**Single layers that contain selenium and their ionisation energy and electron affinity**

We calculated the ionisation energy and electron affinity of 12 single layers that contain selenium with r2SCAN+rVV10, using VASP, and the results are listed below. All structures used here were first relaxed with PBEsol.

| crystal | ionisation energy (eV) | electron affinity (eV) |
|---|---|---|
| SnSe2 | 6.30 | 5.231 |
| Bi2Se3 | 6.19 | 4.990 |
| GaIn5Se6 | 6.07 | 4.499 |
| GeSeS | 5.88 | 5.657 |
| ZrSe2 | 5.86 | 5.176 |
| GeSe2 | 5.76 | 5.651 |
| Bi2Sb4Se9 | 5.65 | 4.839 |
| BiSb3Se6 | 5.65 | 4.847 |
| Sb2Se3 | 5.56 | 4.795 |
| TaNbSe2S2I4 | 5.30 | 3.698 |
| CdSe | 5.29 | 4.548 |
| Bi4Se3S3 | 4.93 | 3.638 |

If you compare pairs of crystals, the one with the higher ionisation energy mostly also has the larger electron affinity. Compare GaIn5Se6 with BiSb3Se6: GaIn5Se6 has a higher ionisation energy (6.07 eV versus 5.65 eV), and still its electron affinity of 4.499 eV is smaller than the 4.847 eV of BiSb3Se6. Bi2Se3 is also an exception when compared with GeSe2. Its ionisation energy is higher, 6.19 eV compared with 5.76 eV, while its electron affinity is smaller, 4.990 eV compared with 5.651 eV. Averaged over the 3 crystals that contain sulfur, the ionisation energy is 5.37 eV, compared with 5.81 eV for the rest. TaNbSe2S2I4 and CdSe have nearly the same ionisation energy (5.30 eV and 5.29 eV), but their electron affinity differs clearly: 3.698 eV against 4.548 eV.